Table of formation energy and band gap for crystals that contain sulfur

Listed below are 11 crystals that contain sulfur with their formation energy and band gap. All values were computed with r2SCAN using GPAW.

| crystal | structure | formation energy (eV/atom) | band gap (eV) |
|---|---|---|---|
| ZrSeS | C2 | -1.705 | 0.43 |
| MgAl2In2CdS8 | Imm2 | -1.099 | 2.25 |
| Zn5SeS4 | Imm2 | -0.973 | 2.39 |
| TiSnS4 | P222_1 | -0.860 | 1.85 |
| Zn3Cd5Se4S4 | Cm | -0.798 | 1.21 |
| Cd2Bi2S4IBr | Cm | -0.708 | 2.08 |
| Zn6Te4SeS | P3 | -0.655 | 1.27 |
| Cd2SeS | P-6m2 | -0.644 | 0.73 |
| PdPtS2 | I4_122 | -0.518 | 0.17 |
| CrGe2S3 | Immm | -0.381 | 0.00 |
| Ga2TeS2 | I4/mmm | -0.057 | 0.00 |

A higher formation energy mostly goes with a smaller band gap in these crystals. The trend does not hold for Cd2Bi2S4IBr relative to ZrSeS: formation energy -0.708 eV/atom against -1.705 eV/atom, band gap 2.08 eV against 0.43 eV. The crystal with the higher formation energy thus has the larger band gap. No crystal in the table exceeds Ga2TeS2 in formation energy (-0.057 eV/atom), and none falls below ZrSeS (-1.705 eV/atom).